# Table of mean nearest-neighbour distance and electron affinity: films that contain indium

For 18 films that contain indium, the mean nearest-neighbour distance and electron affinity were calculated with PBEsol, using VASP. The values are collected below.

\begin{tabular}{lrrrr}
\hline
crystal & crystal structure & film & mean nearest-neighbour distance (Å) & electron affinity (eV) \\
\hline
AlIn4Sb5(100) & Imm2 & 4.6 Å & 2.7270 & 3.764 \\
In3Sb2As(010) & Imm2 & 20.3 Å & 2.7012 & 4.431 \\
Al2InSb3(11-20) & P3m1 & 6.7 Å & 2.6921 & 4.815 \\
In3Sb2P(010) & Imm2 & 6.7 Å & 2.6624 & 4.536 \\
AlIn2Sb2As(010) & Imm2 & 19.9 Å & 2.6221 & 4.244 \\
In5SbAs2P2(100) & I-4m2 & 8.6 Å & 2.5903 & 4.066 \\
GaIn4As5(11-20) & R3m & 8.5 Å & 2.5673 & 4.043 \\
In5SbP4(11-20) & R3m & 6.4 Å & 2.5615 & 4.619 \\
Ga2InSb2P(100) & I-4m2 & 8.5 Å & 2.5345 & 4.337 \\
InAgS2(11-20) & P3m1 & 4.1 Å & 2.3966 & 3.924 \\
Ga4InP5(010) & Cm & 7.8 Å & 2.3494 & 4.173 \\
AlIn2Sb2N(11-20) & P3m1 & 4.1 Å & 2.3164 & 3.679 \\
Al2Ga2InP5(11-20) & R3m & 3.9 Å & 2.3124 & 3.815 \\
Ba3In2O6(101) & I4/mmm & 12.3 Å & 2.2356 & 3.514 \\
In2PN(100) & Pmn2\_1 & 7.6 Å & 2.2136 & 4.432 \\
Sc2GaInN4(110) & P4/mmm & 4.5 Å & 2.1242 & 3.803 \\
In2O3(0001) & R-3c & 12.1 Å & 2.0907 & 5.103 \\
AlInO3(10-10) & P6\_3/mmc & 5.6 Å & 1.8946 & 4.527 \\
\hline
\end{tabular}

Knowing the mean nearest-neighbour distance of a crystal in this set says little about its electron affinity. The mean nearest-neighbour distance is largest for AlIn4Sb5(100) (2.7270 Å) and smallest for AlInO3(10-10) (1.8946 Å).